## Table of density and volume per atom for crystals of space group C2/m that contain selenium

For 7 crystals of space group C2/m that contain selenium, the table shows the density and volume per atom. These were obtained from rev-vdW-DF2 calculations in VASP.

| crystal | density (g/cm³) | volume per atom (Å³) |
|---|---|---|
| CdSn3Se4 | 6.1 | 26.6 |
| PtSn3Se8 | 6.5 | 25.0 |
| Ba2Ge2Se3S3 | 5.1 | 24.7 |
| Ge2Pb2Se3S3 | 6.1 | 24.5 |
| SiPSe3 | 4.2 | 23.2 |
| CrPSe3 | 4.9 | 21.8 |
| Pt3Se4S2 | 8.9 | 20.1 |

The volume per atom ranges from 20.1 Å³ for Pt3Se4S2 to 26.6 Å³ for CdSn3Se4. The density does not follow the volume per atom in any clear way in this table. The relation used here is simple. Density equals mean atomic mass over volume per atom. For u and Å³, a factor of 1.6605 converts the result to g/cm³.